Computed maximum zone-centre phonon frequency without LO shift and formation energy of some crystals of space group Cm

The table below lists the maximum zone-centre phonon frequency without LO shift and formation energy of 7 crystals of space group Cm, as calculated with PBE in VASP.

| crystal | max. phonon at Γ, no LO shift (cm⁻¹) | formation energy (eV/atom) |
|---|---|---|
| CuAg2TeS3Br | 327.0 | -0.1585 |
| Al3Ga2Sb3As2 | 329.8 | -0.2409 |
| Al2NiCu | 356.1 | -0.3927 |
| AlGa3As2P2 | 414.7 | -0.4205 |
| LuScIn2N4 | 558.9 | -0.7317 |
| TaNb3As2P2 | 378.1 | -0.8282 |
| Sc2TiSiO7 | 973.6 | -3.2348 |

There is a tendency for maximum zone-centre phonon frequency without LO shift and formation energy to run in opposite directions: a higher maximum zone-centre phonon frequency without LO shift generally comes with a lower formation energy. Compare AlGa3As2P2 with TaNb3As2P2. The maximum zone-centre phonon frequency without LO shift of AlGa3As2P2 is 414.7 cm⁻¹, that of TaNb3As2P2 378.1 cm⁻¹, and yet the formation energy of AlGa3As2P2 (-0.4205 eV/atom) is higher than that of TaNb3As2P2 (-0.8282 eV/atom). No crystal in the table exceeds CuAg2TeS3Br in formation energy, which reaches -0.1585 eV/atom there, and none falls below Sc2TiSiO7, at -3.2348 eV/atom.